Crystals that contain silicon: volume per atom, formation energy and density

The table lists volume per atom, formation energy and density for 19 crystals that contain silicon, calculated with PBE in CP2K. Unlike the other columns, mean atomic mass is taken from the formula rather than calculated.

| crystal | structure | volume per atom (Å³) | formation energy (eV/atom) | density (g/cm³) | mean atomic mass (u) |
|---|---|---|---|---|---|
| CaSi2 | P6/mmm | 20.452 | −0.245 | 2.605 | 32.1 |
| TiSi | P6_3/mmc | 20.706 | −0.080 | 3.046 | 38.0 |
| Si2GeN4 | P2_1/m | 11.329 | −0.723 | 3.870 | 26.4 |
| Si5Sn3 | R3m | 26.180 | 0.163 | 3.937 | 62.1 |
| Si4Ge3Sn | P2_1/m | 23.494 | 0.076 | 3.966 | 56.1 |
| Si2Ge2Sn | R3m | 24.760 | 0.096 | 4.294 | 64.0 |
| Si3Ge2C5 | R3m | 11.177 | 0.055 | 4.302 | 29.0 |
| Na2MoSiO6 | R-3 | 10.246 | −2.090 | 4.311 | 26.6 |
| SiGeO4 | I4_1md | 8.948 | −1.993 | 5.095 | 27.5 |
| Ti2V2Si3Ge | Pm | 14.422 | −0.508 | 5.102 | 44.3 |
| Si2Ge3Pb | P3m1 | 25.583 | 0.186 | 5.206 | 80.2 |
| CoPd2Si6 | P-3m1 | 15.075 | −0.232 | 5.389 | 48.9 |
| Si3Sn2Pb3 | P3m1 | 32.515 | 0.385 | 6.022 | 117.9 |
| RuSi | P2_13 | 13.337 | −0.585 | 8.040 | 64.6 |
| NiPtRu2Si3Ge | Pm | 14.165 | −0.511 | 8.980 | 76.6 |
| HfCo2MoSi2 | Pmc2_1 | 13.468 | −0.655 | 9.216 | 74.7 |
| Pt2Ru2Si3Ge | Pm | 14.852 | −0.582 | 10.470 | 93.6 |
| WSiGe | Cmmm | 14.582 | −0.080 | 10.801 | 94.9 |
| CoPdPt6Si8 | Pm | 14.843 | −0.634 | 10.911 | 97.5 |

As formation energy rises, volume per atom mostly rises too. Against this tendency, the formation energy of Si3Ge2C5 exceeds that of Pt2Ru2Si3Ge (0.055 eV/atom against −0.582 eV/atom), while its volume per atom is smaller: 11.177 Å³ against 14.852 Å³. Averaged over the 4 crystals that contain tin, the formation energy is 0.180 eV/atom. Over the remaining crystals it is −0.578 eV/atom. Of all entries, Si3Sn2Pb3 has the highest formation energy (0.385 eV/atom) and Na2MoSiO6 the lowest (−2.090 eV/atom).

Densities from PBE are usually slightly too low, because its volumes are slightly larger than measured.